Exercise: comparing formation energy and Fermi velocity across crystals of space group Cmmm

In this exercise we look at 11 crystals of space group Cmmm. For each one, the formation energy and Fermi velocity were calculated with PBEsol, using GPAW.

```json
[
  {"crystal": "V2GeO", "formation energy (eV/atom)": -0.81, "mean Fermi velocity (×10⁵ m/s)": 2.984},
  {"crystal": "TaCr", "formation energy (eV/atom)": 0.15, "mean Fermi velocity (×10⁵ m/s)": 5.254},
  {"crystal": "AgRh", "formation energy (eV/atom)": 0.31, "mean Fermi velocity (×10⁵ m/s)": 3.463},
  {"crystal": "InCo2Ni", "formation energy (eV/atom)": 0.24, "mean Fermi velocity (×10⁵ m/s)": 1.908},
  {"crystal": "TiNbGe2", "formation energy (eV/atom)": -0.42, "mean Fermi velocity (×10⁵ m/s)": 4.060},
  {"crystal": "VW3", "formation energy (eV/atom)": -0.05, "mean Fermi velocity (×10⁵ m/s)": 5.996},
  {"crystal": "NbWMo2", "formation energy (eV/atom)": -0.06, "mean Fermi velocity (×10⁵ m/s)": 7.410},
  {"crystal": "HfTa", "formation energy (eV/atom)": 0.16, "mean Fermi velocity (×10⁵ m/s)": 4.257},
  {"crystal": "NbAg", "formation energy (eV/atom)": 0.22, "mean Fermi velocity (×10⁵ m/s)": 5.401},
  {"crystal": "MnZn3", "formation energy (eV/atom)": 0.06, "mean Fermi velocity (×10⁵ m/s)": 3.922},
  {"crystal": "VRe3", "formation energy (eV/atom)": 0.04, "mean Fermi velocity (×10⁵ m/s)": 5.264}
]
```

Plotting formation energy against Fermi velocity for this table would show a scatter without a clear trend. The mean formation energy is -0.27 eV/atom for the 3 crystals that contain vanadium and 0.08 eV/atom for those that do not. The formation energy ranges from -0.81 eV/atom for V2GeO up to 0.31 eV/atom for AgRh.